## Table of density and formation energy for crystals that contain niobium

The table below lists the density and formation energy of 21 crystals that contain niobium, all of which I calculated with PBE in VASP.

| crystal | structure | density (g/cm³) | formation energy (eV/atom) |
|---|---|---|---|
| TiNbCN | R3m | 6.60 | -1.11 |
| NbBiO4 | Pmn2_1 | 5.64 | -2.05 |
| Nb6SnPb | Pm-3 | 9.62 | -0.03 |
| Na3TaNb2O9 | P-3m1 | 5.11 | -2.57 |
| TiNbV2O8 | Cmmm | 4.77 | -2.61 |
| Ti2Ta3NbC6 | Pm | 10.19 | -0.77 |
| ScNb2AlPb4O12 | Amm2 | 7.94 | -2.24 |
| Nb3CN2 | Pmmn | 8.04 | -0.89 |
| Ta3Nb4N7 | I4mm | 11.10 | -0.97 |
| K3Ta2NbO9 | P-3m1 | 6.07 | -2.63 |
| KLaNb2O6 | P4/mmm | 5.73 | -2.77 |
| HfNbGe2O6 | P4/mmm | 6.38 | -1.96 |
| TaNbC | P-3m1 | 11.24 | -0.60 |
| Nb2Mn | P-3m1 | 8.53 | 0.05 |
| TaNbW3 | I4mm | 16.27 | -0.09 |
| Ta2NbSiC2 | I4mm | 9.91 | -0.35 |
| Ba2LaNbS6 | C2/m | 4.23 | -1.67 |
| TaNbO4 | Pmn2_1 | 7.77 | -2.58 |
| Ta3NbAsP3 | Cm | 10.21 | -0.86 |
| NbWMo2Si8 | I-4m2 | 6.91 | -0.44 |
| NbSnPbC | P3m1 | 8.00 | 0.66 |

I find the highest formation energy for NbSnPbC and the lowest for KLaNb2O6, at 0.66 eV/atom and -2.77 eV/atom respectively. Where one crystal has a higher formation energy than another, its density is usually higher too. NbSnPbC has a higher formation energy than Ta3Nb4N7 (0.66 eV/atom against -0.97 eV/atom), yet its density is lower: 8.00 g/cm³ against 11.10 g/cm³.